Here we collect calculated density, mean nearest-neighbour distance and formation energy for 16 crystals of space group Cm. The calculations used LDA and were run in SIESTA 5.4.2.

| crystal | density (g/cm³) | mean nearest-neighbour distance (Å) | formation energy (eV/atom) |
|---|---|---|---|
| AlGa3O6 | 5.5 | 1.8451 | −2.50 |
| Mo2Sn2Se3S5 | 5.4 | 2.4568 | −0.53 |
| Ge3SnTe4 | 6.4 | 2.8683 | −0.15 |
| Al3SbAs2 | 4.0 | 2.4836 | −0.36 |
| Sc4AlInN6 | 5.2 | 2.1340 | −1.98 |
| Cd2Sn2SeS3 | 6.0 | 2.7397 | −0.58 |
| In3SbAs2 | 5.7 | 2.6538 | −0.17 |
| BSb2AsP2 | 5.0 | 2.2371 | 0.21 |
| TiMoCN | 6.7 | 2.0179 | −0.88 |
| AlGaIn2As4 | 5.2 | 2.4891 | −0.30 |
| MgZnO2 | 4.4 | 1.9494 | −2.38 |
| Ga2Cd3SnO8 | 7.0 | 2.0215 | −1.63 |
| Ge2BiSb3Te8 | 7.1 | 2.9750 | −0.03 |
| In4As3P | 5.5 | 2.5782 | −0.20 |
| InSb3Te6 | 6.7 | 2.9941 | −0.16 |
| Al2GaIn5As2P6 | 4.5 | 2.4523 | −0.29 |

Crystals with a larger mean nearest-neighbour distance mostly have a higher formation energy as well, though this is a tendency and not a strict rule. Compare Cd2Sn2SeS3 with BSb2AsP2. Although Cd2Sn2SeS3 has the larger mean nearest-neighbour distance (2.7397 Å versus 2.2371 Å), its formation energy of −0.58 eV/atom is lower than the 0.21 eV/atom of BSb2AsP2. Calculations of this kind do not tell us whether all of these crystals can actually be made, and some of them exist only on paper.